Calculated net spin moment per atom and density of states near the Fermi level for single layers that contain sulfur

The table below lists 12 single layers that contain sulfur. For each crystal it gives the net spin moment per atom and density of states near the Fermi level. All values were calculated with PBE in VASP 6.6.1.

```
crystal	net moment per atom (μB)	DOS within 0.2 eV of the Fermi level (states/eV per atom)
CrCoS2Br2	0.503	0.20
MnGa2S4	0.628	0.28
VW2Se3S3	0.078	0.33
MnSeS	0.959	0.34
CrMoGe2S6	0.545	0.37
Ta2V2Te4Se3S	0.305	0.43
HfTiMoS6	0.177	0.46
Zr2VSe2S4	0.116	0.47
Hf2VSe2S4	0.120	0.49
ZrTiMoS6	0.173	0.50
ZrVS4	0.167	0.53
CrSeS	0.714	0.72
```

Let us start with the density of states near the Fermi level. CrSeS has the highest density of states near the Fermi level in the table, at 0.72 states/eV per atom. CrCoS2Br2 has the lowest, at 0.20 states/eV per atom. The density of states near the Fermi level does not rise or fall in any clear way with the net spin moment per atom. For these crystals, the two seem unrelated.